# Calculated Poisson's ratio and volume per atom of crystals that contain tellurium

The table lists the Poisson's ratio and volume per atom of 20 crystals that contain tellurium, calculated with PBE in GPAW.

```
crystal               Poisson's ratio  volume per atom (Å³)
Hg4TeS3 (P-43m)                 0.363                  29.3
Cd2HgTe3 (P3m1)                 0.347                  36.1
Cd4Te2SeS (Pmm2)                0.342                  31.6
Cd4Te3Se (P-43m)                0.335                  34.2
CdTe (zinc blende)              0.329                  35.9
CdTe (P3_121)                   0.317                  31.9
ZnCdTe2 (Pmc2_1)                0.310                  32.5
Rb2Te (antifluorite)            0.293                  52.8
Zn2TeSe (P-4m2)                 0.288                  26.4
YPbPTe (P4/mmm)                 0.256                  28.8
Ge4Te3S (R3m)                   0.251                  26.7
SrTe (rock salt)                0.243                  37.9
SnPbTe2 (P4/mmm)                0.231                  34.0
GeSnTeSe (R3m)                  0.230                  28.2
SnPbTe2 (R-3m)                  0.226                  33.9
Ge2SnTe2Se (P3m1)               0.221                  28.2
InTe (Pnnm)                     0.216                  33.2
Si2Te3S (C2)                    0.211                  32.3
Ge2PbTe3 (P-3m1)                0.196                  29.6
In2TeS (Pmn2_1)                 0.192                  30.8
```

The Poisson's ratio does not follow the volume per atom in any clear way here.